The table lists 8 crystals of two elements. For each, it gives the maximum zone-centre phonon frequency without LO shift, volume per atom and electronic permittivity. The values were calculated with PBE+D3(BJ) in Quantum ESPRESSO.

```
crystal,structure,"max. phonon at Γ, no LO shift (cm⁻¹)",volume per atom (Å³),electronic relative permittivity
KCl,rock salt,147.23,30.4,2.35
BeCl2,CdI2 type,528.37,17.3,3.57
BiCl3,P-31m,238.22,31.2,3.96
NaH,rock salt,563.83,13.2,3.14
GaS,P6_3/mmc,358.57,21.6,6.53
BeCl2,fluorite,226.99,17.4,4.55
PbF4,I4/mmm,569.35,15.5,2.97
SnO2,CdI2 type,488.52,13.7,4.03
```

A larger volume per atom generally went with a lower maximum zone-centre phonon frequency without LO shift. This was a tendency, not a strict rule. An exception appeared with BeCl2 (CdI2 type). Its volume per atom of 17.3 Å³ exceeded the 13.7 Å³ of SnO2. Its maximum zone-centre phonon frequency without LO shift of 528.37 cm⁻¹ was nonetheless higher than that of SnO2, which was 488.52 cm⁻¹. The largest volume per atom belonged to BiCl3. It came to 31.2 Å³. The smallest belonged to NaH, at 13.2 Å³.